Screening results: band gap and mean nearest-neighbour distance for films with (001) faces that contain sulfur

The table below lists the band gap and mean nearest-neighbour distance of 8 films with (001) faces that contain sulfur, all calculated with PBEsol in Quantum ESPRESSO.

| crystal | crystal structure | film | band gap (eV) | mean nearest-neighbour distance (Å) |
|---|---|---|---|---|
| MgMnS2(001) | – | 10 Å, Mn at the surface | 0.0 | 2.50 |
| LaYS2(001) | – | 11 Å, La at the surface | 0.0 | 2.74 |
| OsSbS(001) | P2_1/c | 11.6 Å | 0.0 | 2.38 |
| ScS(001) | rock salt | 10.3 Å | 0.0 | 2.52 |
| Sc2SnS2O3(001) | – | 10 Å, S at the surface | 0.7 | 2.15 |
| Cu2S(001) | P4_32_12 | 7.8 Å | 0.9 | 2.20 |
| Hf3S2O4(001) | – | 8 Å, S at the surface | 1.7 | 2.12 |
| HfSO(001) | P2_13 | 8.4 Å | 2.2 | 2.14 |

Close in mean nearest-neighbour distance (2.15 Å and 2.14 Å), Sc2SnS2O3(001) and HfSO(001) still end up well apart in band gap (0.7 eV and 2.2 eV). As a rule, though not without exceptions, a crystal with a larger mean nearest-neighbour distance in this table has a smaller band gap. An exception to this trend shows up with Cu2S(001) and Sc2SnS2O3(001). Although Cu2S(001) has the larger mean nearest-neighbour distance of the two (2.20 Å against 2.15 Å), its band gap is larger, at 0.9 eV against 0.7 eV. Splitting the table helps here: crystals that contain oxygen (3 of them) average 1.5 eV in band gap, the remaining ones 0.2 eV.